The mean nearest-neighbour distance and density in this table belong to 9 crystals that contain copper and result from calculations with PET-OMat-S in UPET 0.3.1.

| crystal | structure | mean nearest-neighbour distance (Å) | density (g/cm³) |
|---|---|---|---|
| MnCuO2 | P-1 | 1.8722 | 5.16 |
| GaCuSe2 | P4/mmm | 2.6354 | 6.45 |
| SrCu2Sb2 | P4/nmm | 2.7977 | 6.67 |
| Zr2Cu | I4/mmm | 2.8615 | 7.01 |
| AlNiCuAg | F-43m | 2.6023 | 7.87 |
| CoNiCu2 | P4mm | 2.4725 | 8.99 |
| Cu2AgSn | Amm2 | 2.7232 | 9.02 |
| LaSmCu2Rh2 | Imm2 | 2.7198 | 9.44 |
| NiCu3Pt | R3m | 2.5417 | 11.72 |

Knowing the mean nearest-neighbour distance of a crystal here tells you little about its density. The density is highest for NiCu3Pt, at 11.72 g/cm³, and lowest for MnCuO2, at 5.16 g/cm³.